**Comparison of sheets that contain molybdenum by calculated effective hole mass and effective electron mass**

The table collects the calculated effective hole mass and effective electron mass of 7 sheets that contain molybdenum, obtained with GLLB-SC as implemented in GPAW. The geometries used here had been obtained beforehand by relaxation with rev-vdW-DF2.

```
crystal          form  hole mass (mₑ)  electron mass (mₑ)
WMoTe4   single layer             0.5               0.425
MoS2     single layer             0.6               0.450
Mo2SeS3  single layer             0.6               0.499
MoSe2    single layer             0.6               0.538
MoTe2    single layer             0.7               0.559
MoTeSe   single layer             0.8               0.611
MoO3         2 layers             1.4               0.681
```

The effective hole mass is largest for MoO3 (1.4 mₑ) and smallest for WMoTe4 (0.5 mₑ). In most cases, the effective electron mass is larger where the effective hole mass is larger.